Calculated density and lattice parameter a for crystals with the cubic Laves structure

Below are the density and lattice parameter a of 6 crystals with the cubic Laves structure. We calculated them with revPBE, using SIESTA 5.4.2. The mean atomic mass is not a calculated result. It follows directly from the formula.

| crystal | density (g/cm³) | a (Å) | mean atomic mass (u) |
|---|---|---|---|
| HfCr2 | 10.334 | 7.134 | 94 |
| HfV2 | 9.245 | 7.386 | 93 |
| RbBi2 | 6.916 | 9.889 | 168 |
| LuNi2 | 10.835 | 7.104 | 97 |
| YNi2 | 7.371 | 7.191 | 69 |
| TaZn2 | 11.326 | 7.151 | 104 |

Compare the density with the lattice parameter a. In most cases the crystal whose density is higher has the smaller lattice parameter a. HfV2 and YNi2 break the pattern. With 9.245 g/cm³ against 7.371 g/cm³, HfV2 has the higher density. Its lattice parameter a of 7.386 Å is larger than the 7.191 Å of YNi2. The lattice parameter a ranges from 7.104 Å for LuNi2 to 9.889 Å for RbBi2.